The maximum gap near the Fermi level and maximum shift of a host atom given here for 11 point defects in crystals that contain selenium came from PBE calculations run in GPAW.

| crystal | crystal structure | defect | max. gap near the Fermi level (eV) | max. shift of a host atom (Å) |
|---|---|---|---|---|
| Ga2SeS | – | S-on-Se antisite, sheet, cell of 48 atoms | 1.78 | 0.07 |
| Bi2TeSe2 | – | Se-on-Te antisite, sheet, cell of 35 atoms | 0.99 | 0.09 |
| Ge2SnTe2Se | P3m1 | Sn-on-Ge antisite (6-fold site), cell of 24 atoms | 0.28 | 0.10 |
| As4Se3S3 | – | As-on-S antisite (site 2 of 3), sheet, cell of 30 atoms | 0.66 | 0.13 |
| CdSe | zinc blende | Se-on-Cd antisite, cell of 32 atoms | 0.49 | 0.14 |
| Zn2SeS | R3m | Zn interstitial, cell of 29 atoms | 0.76 | 0.16 |
| Zn4Te3Se | R3m | Zn vacancy (site 4 of 4), cell of 31 atoms | 0.59 | 0.22 |
| GaSe | – | Se-on-Ga antisite, sheet, cell of 36 atoms | 0.56 | 0.25 |
| Ga2Se3 | Cc | Se vacancy (site 3 of 3), cell of 29 atoms | 1.26 | 0.74 |
| ZnSe | wurtzite | Se vacancy, cell of 35 atoms | 1.46 | 0.79 |
| GeAsSe | – | Ge vacancy (site 2 of 2), sheet, cell of 23 atoms | 0.75 | 2.13 |

Across these crystals, the maximum shift of a host atom and the maximum gap near the Fermi level varied without any clear relation to each other. The maximum gap near the Fermi level ranged from 0.28 eV for the Sn-on-Ge antisite in Ge2SnTe2Se to 1.78 eV for the S-on-Se antisite in Ga2SeS.